# Minimum direct gaps for a set of crystals of three elements

Given: the minimum direct gaps of 10 crystals of three elements, as calculated with G0W0@PBE in ABINIT. Before these calculations, the crystal structures were relaxed with PBE. The mean atomic mass follows directly from the formula and is not a calculated value.

| crystal | mean atomic mass (u) | minimum direct gap (eV) |
|---|---|---|
| AlNO4 (I-4) | 17.5 | 9.09 |
| Rb2IBr (P4/mmm) | 94.4 | 5.38 |
| CsLiI2 (P-3m1) | 98.4 | 5.13 |
| SiGeO4 (Cmmm) | 27.5 | 4.72 |
| CsTlI2 (P4/mmm) | 147.8 | 4.20 |
| PbTiO3 (R3m) | 60.6 | 4.06 |
| LaYS3 (P3m1) | 64.8 | 3.27 |
| RbNbO3 (cubic perovskite) | 45.3 | 2.67 |
| TiPtSi (half-Heusler) | 90.3 | 2.32 |
| Zn2TeS (P-4m2) | 72.6 | 1.56 |

The largest minimum direct gap belongs to AlNO4, at 9.09 eV, and the smallest minimum direct gap to Zn2TeS, at 1.56 eV. Sorting by mean atomic mass does not sort the crystals by minimum direct gap in any clear way.